For 11 films that contain oxygen, the band gap and ionisation energy were calculated with vdW-DF-C09, using SIESTA 5.4.2. The values are given in the table below. Relaxation of the crystal structures had been carried out with PBEsol in advance.

| crystal | crystal structure | film | band gap (eV) | ionisation energy (eV) |
|---|---|---|---|---|
| ScAlO3(11-20) | R3c | 10.1 Å | 3.9 | 6.723 |
| LiIO3(10-10) | P6_3 | 9.4 Å | 3.7 | 6.350 |
| LiTaO3(11-20) | R3c | 5.1 Å | 3.9 | 6.334 |
| LiHC2O2(010) | P-1 | 14.1 Å | 2.9 | 6.215 |
| ZrHfO4(110) | I4_1/a | 3.6 Å | 3.6 | 6.138 |
| In2O3(100) | Pbcn | 11.9 Å | 1.0 | 5.953 |
| MgZn3O4(11-20) | P3m1 | 8.1 Å | 1.8 | 5.923 |
| SrHfO3(100) | I4/mcm | 8.6 Å | 3.8 | 5.833 |
| Cu2O(111) | Pn-3m | 4.9 Å | 0.8 | 5.419 |
| AlInCu2O4(010) | C2/m | 6.1 Å | 0.5 | 4.956 |
| BaZnO2(10-10) | P3_121 | 6.8 Å | 2.0 | 3.610 |

ScAlO3(11-20) is found to have the highest ionisation energy in the table (6.723 eV), while BaZnO2(10-10) has the lowest (3.610 eV). For most entries, a larger band gap is accompanied by a higher ionisation energy.

SrHfO3(100) and LiHC2O2(010) run against this tendency. Although SrHfO3(100) has the larger band gap (3.8 eV, compared with 2.9 eV for LiHC2O2(010)), its ionisation energy of 5.833 eV is lower than the 6.215 eV of LiHC2O2(010). Another deviation is observed for BaZnO2(10-10) relative to In2O3(100). The band gap of BaZnO2(10-10) is larger (2.0 eV versus 1.0 eV), whereas the ionisation energy of BaZnO2(10-10), at 3.610 eV, is lower than that of In2O3(100), at 5.953 eV.